Listed below are 9 crystals that contain zirconium with their density and mean nearest-neighbour distance, as calculated with r2SCAN-L in VASP. The mean atomic mass listed for each crystal followed from its formula and was not computed.

```
crystal                density (g/cm³)  mean nearest-neighbour distance (Å)  mean atomic mass (u)
CaZrF6 (Fm-3m)                    2.63                               2.0459                    31
ZrTiN2 (P4/mmm)                   6.32                               2.2175                    42
ZrTiO2 (P321)                     6.05                               2.1053                    43
ZrSi2 (Cmcm)                      4.85                               2.5688                    49
Zr3TiNb2N6 (C2/m)                 7.26                               2.1985                    49
ZrMoN2 (P312)                     7.98                               2.2300                    54
ZrTaC2 (R-3m)                    10.22                               2.2709                    74
ZrHf3N4 (Pmmm)                   12.12                               2.2499                    85
ZrGaAu (half-Heusler)             9.59                               2.7199                   119
```

A higher density mostly went together with a higher mean atomic mass. Compared with ZrSi2, ZrTiN2 had a higher density, 6.32 g/cm³ against 4.85 g/cm³, but a lower mean atomic mass, 42 u against 49 u, contrary to the tendency. The volume per atom was 16.8 Å³ for ZrSi2 and 11.0 Å³ for ZrTiN2. This difference accounted for ZrSi2 being the less dense crystal despite its heavier atoms. ZrHf3N4 showed the highest density in the table (12.12 g/cm³), while the lowest density, 2.63 g/cm³, was found for CaZrF6.